Table of formation energy, density and mean nearest-neighbour distance for crystals that contain scandium

The data set covers 16 crystals that contain scandium. For each crystal it gives formation energy, density and mean nearest-neighbour distance, calculated with PBE+D3(BJ) using VASP 6.6.1.

| crystal | formation energy (eV/atom) | density (g/cm³) | mean nearest-neighbour distance (Å) |
|---|---|---|---|
| ScNbI2N2 (P-6m2) | −0.60 | 5.99 | 2.28 |
| Sc2Sb2Te3Se3 (Cm) | −0.77 | 5.75 | 2.78 |
| KYScTaO6 (P4mm) | −3.10 | 5.73 | 2.12 |
| CuScO2 (P4/mmm) | −1.87 | 5.60 | 2.04 |
| ScCuI2F2 (P4mm) | −2.03 | 5.20 | 2.34 |
| Sc2TeSe (P3m1) | −1.27 | 5.15 | 2.75 |
| ScB2As3 (P-3m1) | 0.10 | 5.14 | 2.21 |
| Sc3TeSe2 (P-3m1) | −1.35 | 4.98 | 2.69 |
| ScCuBr2F2 (P4mm) | −2.12 | 4.58 | 2.29 |
| Sc8TeSe3 (P3m1) | −0.94 | 4.45 | 2.80 |
| ScCuAsCl (R3m) | −0.66 | 4.12 | 2.45 |
| Ba2ScAuCl8 (P4mm) | −1.88 | 4.08 | 2.69 |
| ScNbP2Cl2 (P-6m2) | −0.54 | 3.98 | 2.60 |
| ScCuCl2F2 (P4mm) | −2.18 | 3.63 | 2.25 |
| Sc2Br3F3 (R3) | −2.86 | 3.48 | 2.28 |
| ScB7P8 (Imm2) | 0.27 | 2.69 | 1.94 |

The density ranges from 2.69 g/cm³ for ScB7P8 to 5.99 g/cm³ for ScNbI2N2. Sorting by density gives no clear order in mean nearest-neighbour distance.